**Results for oxygen interstitials in crystals that contain oxygen: defect formation energy, gap between filled and empty levels and maximum shift of a host atom**

Calculations with PBEsol in VASP gave the defect formation energy, gap between filled and empty levels and maximum shift of a host atom of the 12 oxygen interstitials in crystals that contain oxygen shown below.

| crystal | crystal structure | defect | defect formation energy (eV) | gap between filled and empty levels (eV) | max. shift of a host atom (Å) |
|---|---|---|---|---|---|
| Zr3HfO8 | I-42m | O interstitial, cell of 25 atoms | 1.86 | 3.926 | 0.910 |
| MgZn4CdO6 | Cm | O interstitial, cell of 25 atoms | 1.48 | 0.820 | 0.844 |
| Sr2ZrHfO6 | C2/m | O interstitial, cell of 31 atoms | 0.68 | 3.777 | 0.843 |
| HfTi2VO8 | P2/m | O interstitial, cell of 25 atoms | 1.34 | 0.000 | 0.808 |
| ZnO | wurtzite | O interstitial, cell of 37 atoms | 1.76 | 0.578 | 0.728 |
| LaYNb2O8 | C2 | O interstitial, cell of 25 atoms | 1.26 | 3.097 | 0.707 |
| MgHfO3 | R3c | O interstitial, cell of 41 atoms | 1.39 | 4.096 | 0.631 |
| YNbGe2O8 | I-4 | O interstitial, cell of 25 atoms | 1.56 | 2.631 | 0.537 |
| SiGeSn2O8 | Cmm2 | O interstitial, cell of 25 atoms | 2.42 | 1.694 | 0.527 |
| SnSiO4 | P2_1 | O interstitial, cell of 25 atoms | 1.41 | 2.188 | 0.460 |
| LiSiBO4 | I-4 | O interstitial, cell of 36 atoms | 2.09 | 4.186 | 0.391 |
| WO3 | P4/nmm | O interstitial, cell of 33 atoms | 3.37 | 0.022 | 0.038 |

Within this set, the gap between filled and empty levels does not follow the defect formation energy in any recognizable way. No crystal in the table exceeds the gap between filled and empty levels of the O interstitial in LiSiBO4, which is 4.186 eV. None falls below that of the O interstitial in HfTi2VO8, which is 0.000 eV.

Defect energies are given for neutral defects, with atoms exchanged with the pure elements.